### Crystals of two elements: maximum zone-centre phonon frequency without LO shift and volume per atom

For 20 crystals of two elements, we calculated the maximum zone-centre phonon frequency without LO shift and volume per atom with PBE in the unnamed plane-wave code, and the results are listed in the table.

```
crystal,structure,"max. phonon at Γ, no LO shift (cm⁻¹)",volume per atom (Å³)
PbS,rock salt,43,27.1
Rb2Se,antifluorite,92,44.6
AgI,wurtzite,109,36.4
CdTe,wurtzite,134,36.3
NaTl,Fd-3m,143,28.4
Ca3Hg2,P4/mbm,161,30.9
HfMn,WC type,176,18.3
PbCl2,rutile,224,34.6
W2Mo5,C2/m,244,15.9
WMo,Cmme,247,16.0
HfV2,cubic Laves,250,16.3
Ge3As4,P6_3/m,260,27.8
TaGe,P6_3/mmc,292,22.2
Al2Sn,Pnnm,295,23.9
Li2S,antifluorite,372,15.5
VSi,Cmmm,418,13.0
In2O3,C2/m,612,14.4
GeC,zinc blende,646,12.2
Ge3N4,P6_3/m,867,12.7
Si3N4,I-43d,906,9.8
```

The maximum zone-centre phonon frequency without LO shift runs from 43 cm⁻¹ for PbS up to 906 cm⁻¹ for Si3N4. A larger volume per atom usually goes with a lower maximum zone-centre phonon frequency without LO shift in this table. This is a tendency, and it has exceptions. A counterexample is Al2Sn, which has a larger volume per atom than W2Mo5 (23.9 Å³ against 15.9 Å³) and still a maximum zone-centre phonon frequency without LO shift that is higher (295 cm⁻¹ against 244 cm⁻¹). The mean maximum zone-centre phonon frequency without LO shift is 516 cm⁻¹ for the 4 crystals that contain germanium and 277 cm⁻¹ for all the others.